This table gives computed band gaps for 13 crystals that contain caesium. The calculations used r2SCAN as implemented in GPAW. Unlike the other columns, the mean atomic mass comes from the formula.

| crystal | structure | mean atomic mass (u) | band gap (eV) |
|---|---|---|---|
| Cs2SiCl2F4 | I4/mmm | 48.98 | 6.23 |
| Cs2TiF6 | P-3m1 | 47.52 | 5.53 |
| Cs2RbAsBr6 | Fm-3m | 90.56 | 3.17 |
| Cs4Cd3PbBr12 | Im-3m | 101.75 | 2.37 |
| Cs2TaNbO6 | Pmm2 | 63.57 | 2.37 |
| CsRbIn2Cl6 | F-43m | 66.07 | 1.71 |
| Cs2AgAuO2 | C2/m | 100.44 | 1.64 |
| Cs3CuGe4 | Pmmn | 94.10 | 1.15 |
| Cs3AuGe4 | Pmmn | 110.78 | 1.09 |
| CsRbAu2 | P4/mmm | 153.08 | 0.60 |
| Cs2GaTlCl6 | P4/mmm | 75.26 | 0.00 |
| Cs3K | Fm-3m | 109.46 | 0.00 |
| Cs2Rb2Au7Sn2 | R3m | 157.92 | 0.00 |

We observe an inverse trend between the band gap and the mean atomic mass. Exceptions may occur. Compare Cs4Cd3PbBr12 with Cs2GaTlCl6. The band gap is larger for Cs4Cd3PbBr12 (2.37 eV against 0.00 eV). The mean atomic mass is higher for Cs4Cd3PbBr12 (101.75 u against 75.26 u).